This table holds elastic constant C11, shear modulus and refractive index for 8 crystals that contain aluminium. The values come from LDA calculations run in Quantum ESPRESSO.

```
crystal	structure	C11 (GPa)	shear modulus (GPa)	long-wavelength refractive index
AlN	zinc blende	300.5	123.8	2.118
Al5GaN6	P31m	390.2	121.5	2.161
Al3GaIn2N6	P3m1	461.8	150.7	2.640
Sc2Al3GaN6	P3m1	508.5	166.8	2.739
AlP	zinc blende	132.8	47.5	2.893
Al4AsP3	P3m1	151.8	44.1	2.955
AlAs	zinc blende	112.7	41.2	3.090
AlSb	zinc blende	84.8	30.2	3.431
```

For the refractive index, the two ends of the table are AlN at 2.118 and AlSb at 3.431. Crystals with a higher shear modulus mostly have a lower refractive index. The tendency does not hold for Sc2Al3GaN6 and AlN. The shear modulus of Sc2Al3GaN6 is higher, at 166.8 GPa against 123.8 GPa, but its refractive index is higher: 2.739 against 2.118.